**Overview of the calculated band gap, minimum optical phonon frequency and maximum zone-centre phonon frequency without LO shift of crystals that contain selenium**

The table collects the calculated band gap, minimum optical phonon frequency and maximum zone-centre phonon frequency without LO shift of 9 crystals that contain selenium, obtained with HSE06 as implemented in the unnamed code.

| crystal | band gap (eV) | min. optical phonon at Γ (cm⁻¹) | max. phonon at Γ, no LO shift (cm⁻¹) |
|---|---|---|---|
| ZnAu2SiSe2S2 (C2) | 1.51 | 40 | 468 |
| Nb4Se3S (P-6m2) | 0.00 | 91 | 381 |
| CdCu2SiSe2S2 (Fmm2) | 1.89 | 55 | 480 |
| Sc2Se3 (Pnma) | 0.92 | 60 | 283 |
| CuBSe2 (I-42d) | 2.38 | 75 | 610 |
| MgAg2GeSe4 (I-4) | 1.60 | 27 | 277 |
| Mg4TeSe3 (Pm-3m) | 2.01 | 58 | 271 |
| BaAgSeF (P4/nmm) | 2.24 | 50 | 262 |
| InCuSe2 (R-3m) | 0.00 | −71 | 180 |

Within this set, the band gap cannot be inferred from the maximum zone-centre phonon frequency without LO shift, as no clear trend connects the two. Where a negative frequency appears in the table, an imaginary mode is indicated, and the structure cannot be regarded as stable in this form.